The table lists the volumes per atom of 15 crystals of space group P4/mmm, calculated with PET-OMat-S in UPET 0.3.1. Unlike the other columns, the mean atomic mass is fixed by the formula alone.

```
crystal    volume per atom (Å³)  mean atomic mass (u)
Li2HfVO4                    9.7                 38.41
MnNi2Si                    11.7                 50.10
MgNi2RhC                   11.8                 51.32
NbAl2Co                    14.6                 51.45
Fe7Co4Ni3                  11.5                 57.34
Ba2HfGeO6                  13.7                 62.18
Zn2NiCu                    12.4                 63.25
NbGaCo2                    13.1                 70.12
Ru3MoSi2                   13.3                 75.89
LiCo4Bi2P                  19.7                 86.45
Fe2PdIr                    13.5                102.58
AlW                        15.5                105.41
ScTaPd6                    15.8                108.05
InAg                       21.0                111.34
NbIr                       16.2                142.56
```

As a rule, the mean atomic mass is higher for the crystals whose volume per atom is larger. Compare NbAl2Co and NbGaCo2. The volume per atom is 14.6 Å³ for NbAl2Co and 13.1 Å³ for NbGaCo2, and the mean atomic mass is 51.45 u for NbAl2Co and 70.12 u for NbGaCo2. The crystal with the larger volume per atom thus has the lower mean atomic mass, against the tendency. Likewise, MgNi2RhC and Fe7Co4Ni3 do not follow the tendency: although the volume per atom of MgNi2RhC (11.8 Å³) is larger than that of Fe7Co4Ni3 (11.5 Å³), the mean atomic mass of MgNi2RhC (51.32 u) is lower than that of Fe7Co4Ni3 (57.34 u). For the 4 crystals that contain nickel, the mean volume per atom is 11.8 Å³, compared with 15.1 Å³ for the others.